## Calculated densities of states near the Fermi level for crystals of space group P2/m

The table lists densities of states near the Fermi level for 8 crystals of space group P2/m, calculated with LDA in FLEUR MaX-R8.1. These calculations start from structures that had already been relaxed with rev-vdW-DF2. The mean atomic mass needs no calculation, since the formula already fixes it.

| crystal | DOS within 0.2 eV of the Fermi level (states/eV per atom) | mean atomic mass (u) |
|---|---|---|
| ReSnS4 | 0.62 | 72.19 |
| MoSnSe4 | 0.55 | 88.42 |
| CrPtSe4 | 0.45 | 93.83 |
| PtMoSe4 | 0.61 | 101.15 |
| WSnSe4 | 0.40 | 103.07 |
| ReSnSe4 | 0.83 | 103.47 |
| FeCuI4 | 1.10 | 104.50 |
| HfPtTe4 | 0.41 | 147.33 |

In this table, the density of states near the Fermi level and the mean atomic mass are not related in any clear way. A mean density of states near the Fermi level of 0.49 states/eV per atom holds for the 3 crystals that contain platinum, compared with 0.70 states/eV per atom for the others. The highest density of states near the Fermi level in the table belongs to FeCuI4, at 1.10 states/eV per atom. At the other end is WSnSe4, with 0.40 states/eV per atom.